## Calculated distance to the site's neighbours, maximum atomic spin moment and maximum gap near the Fermi level for silicon-doped crystals

Below are 8 silicon-doped crystals with their distance to the site's neighbours, maximum atomic spin moment and maximum gap near the Fermi level, each calculated with r2SCAN+D3(BJ) using the unnamed plane-wave code.

\begin{tabular}{lrrrrr}
\hline
crystal & crystal structure & defect & mean distance to neighbours (Å) & max. spin moment of an atom (μB) & max. gap near the Fermi level (eV) \\
\hline
Bi2Te2S & R-3m & Si-doped, cell of 35 atoms & 2.972 & 0.274 & 0.226 \\
YScInN3 & I4mm & Si-doped, cell of 30 atoms & 2.588 & 0.274 & 0.281 \\
HfS3 & P2\_1/m & Si-doped, cell of 32 atoms & 2.776 & 0.619 & 0.393 \\
BaHfN2 & P4/nmm & Si-doped, cell of 32 atoms & 2.528 & 0.331 & 0.447 \\
ZnGeN2 & Pna2\_1 & Si-doped, cell of 32 atoms & 2.248 & 0.245 & 0.707 \\
TiPBr & P3m1 & Si-doped, cell of 27 atoms & 2.528 & 0.169 & 0.804 \\
Sb2S3 & Pnma & Si-doped, cell of 40 atoms & 2.158 & 0.262 & 0.941 \\
AsPO4 & Pnma & Si-doped, cell of 48 atoms & 1.625 & 0.604 & 4.594 \\
\hline
\end{tabular}

Maximum gap near the Fermi level and distance to the site's neighbours mostly move in opposite directions here. One exception: Si-doped HfS3 has a larger maximum gap near the Fermi level than Si-doped YScInN3 (0.393 eV against 0.281 eV), while its distance to the site's neighbours is larger (2.776 Å against 2.588 Å).